This table holds elastic constant C12, Debye temperature, mean nearest-neighbour distance and Young's modulus of 12 crystals with the Heusler structure. None of it is measured. I calculated everything with PET-OMat-S in UPET.

| crystal | C12 (GPa) | elastic Debye temperature (K) | mean nearest-neighbour distance (Å) | Young's modulus (GPa) |
|---|---|---|---|---|
| Li2TlPb | 21.9 | 160 | 3.05 | 37.82 |
| In2NiAg | 63.4 | 168 | 2.86 | 43.81 |
| LiIn2Pd | 60.4 | 227 | 2.87 | 66.54 |
| Ti2AlRu | 90.1 | 300 | 2.72 | 83.18 |
| ScInPd2 | 109.1 | 247 | 2.85 | 87.97 |
| MgNi2Sb | 102.1 | 300 | 2.67 | 97.08 |
| V2WMo | 169.2 | 299 | 2.67 | 142.95 |
| FeCo2Ge | 147.4 | 395 | 2.48 | 167.87 |
| MnCo2Sb | 125.6 | 384 | 2.60 | 177.97 |
| AlGaCo2 | 146.6 | 471 | 2.48 | 204.39 |
| ZrFe2Sn | 82.5 | 442 | 2.70 | 238.83 |
| MnCo2Si | 173.3 | 535 | 2.44 | 250.74 |

The mean nearest-neighbour distance ranges from 2.44 Å for MnCo2Si to 3.05 Å for Li2TlPb. The mean nearest-neighbour distance and the elastic constant C12 tend to move in opposite directions here. ScInPd2 and ZrFe2Sn go against this. ScInPd2 has the larger mean nearest-neighbour distance (2.85 Å against 2.70 Å), yet its elastic constant C12 is higher: 109.1 GPa against 82.5 GPa.